### Worked example: the maximum zone-centre phonon frequency without LO shift, lattice parameter a, density and minimum optical phonon frequency of crystals with the Heusler structure

We begin with a table of 14 crystals with the Heusler structure. It shows the maximum zone-centre phonon frequency without LO shift, lattice parameter a, density and minimum optical phonon frequency of each crystal, calculated in UPET with PET-MAD-S 1.6.

```
crystal  max. phonon at Γ, no LO shift (cm⁻¹)  a (Å)  density (g/cm³)  min. optical phonon at Γ (cm⁻¹)
LaAlHg2                                147.66   7.27            9.794                            80.33
LiAg2Sb                                214.79   6.71            7.573                            74.23
Li2MgCd                                349.34   6.63            3.435                           132.28
ScAg2Au                                192.39   6.61           10.524                           102.47
Hf2ZnPd                                157.66   6.58           12.339                            54.09
Li2AlTl                                337.06   6.56            5.760                           126.85
TaNbMo2                                203.94   6.45           11.505                           161.88
Li2CuBi                                332.18   6.45            7.094                           -36.22
MgZn2Ag                                250.47   6.34            6.853                           117.04
Li2CuSb                                352.95   6.31            5.255                           -51.55
TiTaRu2                                241.78   6.25           11.727                           158.27
Li2CuAs                                391.44   5.97            4.754                           -56.08
LiCrRu2                                507.25   5.80            8.902                           154.07
Li2CuP                                 423.79   5.79            3.703                           -85.20
```

The lattice parameter a ranges from 5.79 Å for Li2CuP to 7.27 Å for LaAlHg2. There is a general tendency for the maximum zone-centre phonon frequency without LO shift to be lower where the lattice parameter a is larger. The tendency does not hold for every pair. Compare Li2MgCd and TaNbMo2: Li2MgCd has the larger lattice parameter a (6.63 Å against 6.45 Å), while its maximum zone-centre phonon frequency without LO shift is higher (349.34 cm⁻¹ against 203.94 cm⁻¹). One more exception can be observed. Here LiAg2Sb shows a larger lattice parameter a than Hf2ZnPd, with 6.71 Å against 6.58 Å, while the maximum zone-centre phonon frequency without LO shift of LiAg2Sb (214.79 cm⁻¹) is higher than that of Hf2ZnPd (157.66 cm⁻¹). In the series Li2CuP 5.79 Å, Li2CuAs 5.97 Å, Li2CuSb 6.31 Å, Li2CuBi 6.45 Å, a single element is replaced by the next one down its group, and each replacement raises the lattice parameter a. The table lists phonon frequencies, and by convention an imaginary frequency is written as a negative number. When one appears, we conclude that the structure, in this form, is not stable.